We report the mean nearest-neighbour distance, density and Fermi velocity of 7 crystals of space group R3m, calculated at the LDA level with CP2K. Unlike the other columns, the mean atomic mass follows from the composition.

| crystal | mean nearest-neighbour distance (Å) | density (g/cm³) | mean Fermi velocity (×10⁵ m/s) | mean atomic mass (u) |
|---|---|---|---|---|
| GePbTeC | 2.251 | 8.499 | 13.23 | 104.9 |
| In2SbN | 2.330 | 6.561 | 5.20 | 91.4 |
| CdSiSb2 | 2.604 | 5.340 | 4.48 | 96.0 |
| In2AsN | 2.278 | 6.335 | 3.87 | 79.6 |
| MgSnSb2 | 2.756 | 4.803 | 3.82 | 96.6 |
| VAlGe2 | 2.447 | 5.314 | 2.39 | 55.8 |
| KTiPI | 2.738 | 4.069 | 1.13 | 61.2 |

As a general tendency, the density is higher in crystals whose Fermi velocity is higher. CdSiSb2 and In2AsN go against this trend: CdSiSb2 has the higher Fermi velocity of the two (4.48 ×10⁵ m/s against 3.87 ×10⁵ m/s), yet its density is lower (5.340 g/cm³ against 6.335 g/cm³).